Calculated work function and density of states near the Fermi level of films that contain palladium

The table below lists the work function and density of states near the Fermi level of 7 films that contain palladium. All values were calculated with PW91 in VASP 6.6.1. The geometries used here come from an earlier relaxation with PBE, not with the method that produced the tabulated values.

```
crystal           crystal structure                    film  work function (eV)  DOS within 0.2 eV of the Fermi level (states/eV per atom)
PdPt3(111)               Cu3Au type                  11.4 Å               5.608                                                       2.00
Pd2Pt6Si3Ge(100)                  –  8 Å, Pd at the surface               5.012                                                       0.61
ZnPd3(0001)                P6_3/mmc                   6.8 Å               5.002                                                       1.13
PdSe2(010)                     Pa-3                  12.5 Å               4.991                                                       0.46
PdSi(100)                      Pnma                  11.2 Å               4.885                                                       0.42
NiPdSiGe(100)                Pmn2_1                   3.5 Å               4.689                                                       0.51
NiPdGe2(010)                 P2_1/m                   7.1 Å               4.525                                                       0.49
```

The density of states near the Fermi level spans a range from 0.42 states/eV per atom for PdSi(100) up to 2.00 states/eV per atom for PdPt3(111), which mark the lowest and highest values in the set. As a rough rule in this set, the larger the work function, the higher the density of states near the Fermi level, with some pairs breaking the pattern.

PdSe2(010) runs against this trend. Its work function is larger than that of NiPdSiGe(100) (4.991 eV against 4.689 eV), yet its density of states near the Fermi level is lower (0.46 states/eV per atom against 0.51 states/eV per atom). PdSi(100) is another exception. Its work function is larger than that of NiPdGe2(010) (4.885 eV against 4.525 eV), yet its density of states near the Fermi level, at 0.42 states/eV per atom, is lower than the 0.49 states/eV per atom of NiPdGe2(010). Among these crystals, 3 contain silicon. Their mean density of states near the Fermi level is 0.51 states/eV per atom, while the rest have a mean density of states near the Fermi level of 1.02 states/eV per atom. Although the work function of ZnPd3(0001) (5.002 eV) nearly matches that of PdSe2(010) (4.991 eV), the density of states near the Fermi level of ZnPd3(0001) is 1.13 states/eV per atom, well away from the 0.46 states/eV per atom of PdSe2(010).